Computed density and mean nearest-neighbour distance of crystals that contain indium

For 11 crystals that contain indium, the density and mean nearest-neighbour distance were calculated with SevenNet-0+D3(BJ) using SevenNet, and the results are collected in the table.

```
crystal             density (g/cm³)  mean nearest-neighbour distance (Å)
InBi2SbTe4S2 (Pm)               6.9                                 2.87
GaInN2 (R3m)                    6.5                                 2.00
InOF (Fddd)                     6.4                                 2.16
Ga3InN4 (P3m1)                  6.3                                 1.97
InCuO2 (R-3m)                   6.3                                 1.93
YScInN3 (Cmcm)                  6.2                                 2.28
In4BiSb3 (P-4m2)                6.0                                 2.85
InAs (zinc blende)              5.5                                 2.64
InAlN2 (I-42d)                  5.5                                 1.97
ZnIn2Se4 (I-4)                  5.4                                 2.52
In4CuAg3S8 (Pm)                 4.9                                 2.40
```

The mean nearest-neighbour distance did not follow the density in any clear way across these crystals.